Listed below are the densities of 14 crystals of space group P6_3mc, as calculated in VASP with PBE. The mean atomic mass requires no calculation. It is obtained from the formula of each crystal.

\begin{tabular}{lrr}
\hline
crystal & density (g/cm³) & mean atomic mass (u) \\
\hline
Re & 17.6 & 186 \\
HgTe & 7.4 & 164 \\
BiAs & 6.8 & 142 \\
Te & 4.4 & 128 \\
Cd3Te2Se & 5.4 & 112 \\
Zn2CdTe3 & 5.5 & 104 \\
Rh & 10.3 & 103 \\
Ge2Sn & 6.2 & 88 \\
SiGe7 & 4.8 & 67 \\
Mn & 7.4 & 55 \\
AlGa2P3 & 3.4 & 43 \\
Si2GeC3 & 4.1 & 27 \\
Si7N & 2.5 & 26 \\
LiCl & 1.7 & 21 \\
\hline
\end{tabular}

Of the crystals in the table, Re has the highest density (17.6 g/cm³) and LiCl the lowest (1.7 g/cm³). The density and the mean atomic mass tend to increase together: crystals with a higher density mostly show a higher mean atomic mass. Mn departs from this tendency: its density is higher than that of Te (7.4 g/cm³ against 4.4 g/cm³), yet its mean atomic mass is lower (55 u against 128 u). It may appear surprising that Te is less dense than Mn, given that its atoms are heavier. The explanation is that they take up more room (48.1 Å³ per atom against 12.4 Å³). As density is mean atomic mass over volume per atom, this is sufficient to account for the difference. It is generally observed that PBE slightly overestimates volumes relative to measurement, which leads to densities that are slightly too low.